**Table of Debye temperature, shear modulus and elastic constant C33 for crystals that contain oxygen**

The 7 crystals that contain oxygen in the table below were calculated with PET-OMAD-S in UPET 0.3.1, and for each we give the Debye temperature, shear modulus and elastic constant C33.

```
crystal             elastic Debye temperature (K)  shear modulus (GPa)  C33 (GPa)
LaVO4 (I4_1/amd)                           342.56                30.03     208.08
CaTa2O6 (P-31m)                            383.46                51.80     104.64
SiO2 (P4_32_12)                            528.18                37.49      39.30
BaSrZr2O6 (P4/mmm)                         532.85                89.23     314.18
Li2TaNbO6 (R-3)                            579.92                89.68     261.54
WMoO6 (P4/mmm)                             635.98               119.95     587.79
ScPO4 (I4_1/amd)                           720.81                83.71     392.15
```

The Debye temperature is highest for ScPO4 (720.81 K) and lowest for LaVO4 (342.56 K). Broadly, where the elastic constant C33 is higher, the Debye temperature is higher too. The trend does not hold for LaVO4 and SiO2. Although the elastic constant C33 of LaVO4 is higher (208.08 GPa versus 39.30 GPa), its Debye temperature (342.56 K) is lower than that of SiO2 (528.18 K).